Calculated mean nearest-neighbour distance and surface energy of films with (001) faces that contain aluminium

The following table reports the mean nearest-neighbour distance and surface energy of 9 films with (001) faces that contain aluminium. All values were computed at the MACE-MPA-0 level with MACE 0.3.16.

```
crystal      crystal structure    film  mean nearest-neighbour distance (Å)  surface energy (J/m²)
MgAl(001)                 P2/m   7.6 Å                               2.9043                    0.6
Al2Cu3(001)               C2/m   4.3 Å                               2.4802                    1.4
ZnAl2(001)                Immm   4.2 Å                               2.8437                    0.9
Al2Ga(001)                C2/c   6.9 Å                               2.8512                    0.6
Al4Cu(001)                C2/m  17.8 Å                               2.6303                    0.8
MnAl12(001)               Im-3   3.7 Å                               2.6656                    1.1
AlNiRu(001)               Cmcm   3.8 Å                               2.4529                    1.9
Al3Fe4(001)             I4/mmm   9.8 Å                               2.5088                    1.3
AlNi(001)                P2_13   6.9 Å                               2.4067                    1.8
```

For most of the crystals, a higher surface energy goes together with a smaller mean nearest-neighbour distance. An exception is ZnAl2(001): its surface energy (0.9 J/m²) is higher than that of Al4Cu(001) (0.8 J/m²), yet its mean nearest-neighbour distance (2.8437 Å) is larger than that of Al4Cu(001) (2.6303 Å).